Below are volume per atom and transverse speed of sound for 11 crystals of space group P3m1, as obtained from calculations with PBEsol in VASP 6.6.1.

<table>
<tr><th>crystal</th><th>volume per atom (Å³)</th><th>transverse speed of sound (km/s)</th></tr>
<tr><td>MgZn3Se4</td><td>23.30</td><td>2.21</td></tr>
<tr><td>Al2Ga2SbAs3</td><td>24.24</td><td>2.75</td></tr>
<tr><td>Ga4Sb2AsP</td><td>24.89</td><td>2.56</td></tr>
<tr><td>CdHgS2</td><td>25.17</td><td>1.63</td></tr>
<tr><td>Al3Sb2P</td><td>26.18</td><td>2.92</td></tr>
<tr><td>Ge2SnTe3</td><td>27.85</td><td>2.18</td></tr>
<tr><td>AlIn5Sb3As3</td><td>30.41</td><td>2.07</td></tr>
<tr><td>MgZnTe2</td><td>30.61</td><td>1.82</td></tr>
<tr><td>BaTiTe3</td><td>32.37</td><td>1.64</td></tr>
<tr><td>MgCd2Te3</td><td>33.94</td><td>1.60</td></tr>
<tr><td>Al2InBi3</td><td>33.95</td><td>1.69</td></tr>
</table>

Of all entries, Al2InBi3 shows the largest volume per atom (33.95 Å³) and MgZn3Se4 the smallest (23.30 Å³). Crystals with a larger volume per atom tend to have a lower transverse speed of sound. The tendency does not hold for Al3Sb2P compared with MgZn3Se4. With volume per atom values of 26.18 Å³ and 23.30 Å³, their transverse speeds of sound are 2.92 km/s and 2.21 km/s, so the transverse speed of sound of Al3Sb2P is higher.